All values in the table are calculated results: the electron affinity, ionisation energy, mean nearest-neighbour distance and minimum direct gap of 15 films that contain indium, obtained with PBEsol in GPAW.

\begin{tabular}{lrrrrrr}
\hline
crystal & crystal structure & film & electron affinity (eV) & ionisation energy (eV) & mean nearest-neighbour distance (Å) & minimum direct gap (eV) \\
\hline
In3Sb2P(10-10) & – & 12 Å, P at the surface & 4.55 & 4.94 & 2.67 & 0.39 \\
InAs(10-10) & wurtzite & 11.2 Å & 4.31 & 4.88 & 2.60 & 0.58 \\
In3Sb2As(010) & Imm2 & 6.8 Å & 4.55 & 4.77 & 2.71 & 0.67 \\
GaIn2As3(11-20) & P3m1 & 6.3 Å & 4.65 & 4.97 & 2.54 & 0.71 \\
Y4InN5(010) & Immm & 9.7 Å & 2.81 & 3.56 & 2.33 & 0.81 \\
In4BiSbP2(11-20) & – & 9 Å, Bi at the surface & 3.74 & 4.62 & 2.61 & 0.87 \\
In2SbAs(11-20) & P3m1 & 8.9 Å & 3.96 & 4.93 & 2.66 & 0.97 \\
AlIn2SbAs2(11-20) & P3m1 & 8.6 Å & 4.02 & 4.90 & 2.58 & 1.07 \\
In3SbP2(100) & Imm2 & 8.6 Å & 3.92 & 4.99 & 2.57 & 1.14 \\
In2TeS(100) & Pmn2\_1 & 4.2 Å & 4.39 & 5.34 & 2.65 & 1.16 \\
CsInTe3(010) & P2\_1/c & 13.3 Å & 3.05 & 4.26 & 2.99 & 1.22 \\
InAuTe2(11-20) & P3m1 & 4.5 Å & 3.88 & 5.32 & 2.67 & 1.73 \\
InI(001) & Cmcm & 7.0 Å & 3.54 & 5.25 & 3.21 & 1.74 \\
Al2InAs3(11-20) & P3m1 & 4.1 Å & 3.74 & 5.49 & 2.44 & 1.89 \\
KInTe2(101) & I4/mcm & 5.5 Å & 2.66 & 4.50 & 2.98 & 1.94 \\
\hline
\end{tabular}

- Looking at the minimum direct gap, the two ends are KInTe2(101) (1.94 eV) and In3Sb2P(10-10) (0.39 eV).
- In general, the minimum direct gap goes down as the electron affinity goes up, although not in every case.
- One case that goes against this is In2TeS(100) compared with Y4InN5(010). With an electron affinity of 4.39 eV against 2.81 eV, In2TeS(100) has the larger electron affinity, but its minimum direct gap of 1.16 eV is larger than the 0.81 eV of Y4InN5(010).
- In3SbP2(100) and In4BiSbP2(11-20) also break the pattern: In3SbP2(100) has the larger electron affinity (3.92 eV against 3.74 eV), yet its minimum direct gap of 1.14 eV is larger than the 0.87 eV of In4BiSbP2(11-20).
- The 4 crystals that contain tellurium have a mean minimum direct gap of 1.51 eV, compared with 0.99 eV for the others.